# Computed maximum atomic spin moment and change in volume per atom of point defects in crystals that contain silicon

The table lists maximum atomic spin moment and change in volume per atom for 10 point defects in crystals that contain silicon. I calculated all values with PBEsol in the unnamed plane-wave code.

| crystal | crystal structure | defect | max. spin moment of an atom (μB) | change in volume (%) |
|---|---|---|---|---|
| MgSiO3 | C2/c | 25% Sb | 0.18 | 6.5 |
| CoSi | CsCl type | 12.5% Zn | 0.00 | 3.3 |
| YScSiO5 | C2 | Cl-doped, cell of 32 atoms | 0.22 | 2.1 |
| MgCu2SiSe4 | Pmn2_1 | Cl-doped, cell of 32 atoms | 0.24 | 0.9 |
| ZrSiO4 | I4_1/a | 6.25% N | 0.48 | 0.8 |
| Mg2HfSiO6 | R3 | Sb-doped, cell of 40 atoms | 0.14 | 0.6 |
| ZrTiCoSi2 | I-4m2 | 11.1% Ta | 0.76 | 0.4 |
| SiC | R3m | 3.12% Cu | 0.20 | 0.3 |
| WSi2 | I4/mmm | 10% Fe | 2.56 | 0.3 |
| CdSiP2 | I-42d | Fe-doped, cell of 40 atoms | 2.89 | -1.5 |

Crystals with a larger change in volume per atom mostly have a smaller maximum atomic spin moment. One exception: Cl-doped YScSiO5 has a larger change in volume per atom than Sb-doped Mg2HfSiO6, 2.1 % against 0.6 %, but its maximum atomic spin moment is larger, 0.22 μB against 0.14 μB.

A further case is ZrSiO4 with 6.25% N and SiC with 3.12% Cu. ZrSiO4 with 6.25% N has a larger change in volume per atom than SiC with 3.12% Cu (0.8 % vs. 0.3 %), while its maximum atomic spin moment is larger (0.48 μB vs. 0.20 μB). Of all entries, MgSiO3 with 25% Sb has the largest change in volume per atom (6.5 %) and Fe-doped CdSiP2 the smallest (-1.5 %).